## Calculated minimum direct gaps for crystals that contain scandium

Using SIESTA 5.4.2 with vdW-DF-cx, we computed the minimum direct gaps of 11 crystals that contain scandium. The table gives the values. We did not relax the structures again. They had been relaxed earlier with PBE. The mean atomic mass in the table was taken from the formula, not calculated. These calculations said nothing about whether each crystal can be made. Some are known only on paper.

```
crystal             minimum direct gap (eV)  mean atomic mass (u)
ScBO3 (R-3c)                          4.141                 20.75
CaSc2Si2O8 (P-3c1)                    4.750                 24.17
ScAlN2 (C2/m)                         1.179                 24.99
ScAl2InO6 (P2_1/c)                    1.815                 30.97
Sc5InN6 (Cmmm)                        0.496                 35.30
ScGaN2 (R-3m)                         1.267                 35.67
Sc2AlInN4 (C2/m)                      1.834                 35.97
LaSc2GaO6 (R3)                        4.361                 39.45
CaSc2HfO6 (R32)                       2.944                 40.45
ScGaIn2O6 (R3)                        2.197                 44.03
La3ScO6 (R-3)                         4.042                 55.77
```

We found no clear connection between the minimum direct gap and the mean atomic mass of these crystals. The minimum direct gap was largest for CaSc2Si2O8 (4.750 eV) and smallest for Sc5InN6 (0.496 eV). For the 7 crystals that contain oxygen, the mean minimum direct gap came to 3.464 eV, compared with 1.194 eV for the others.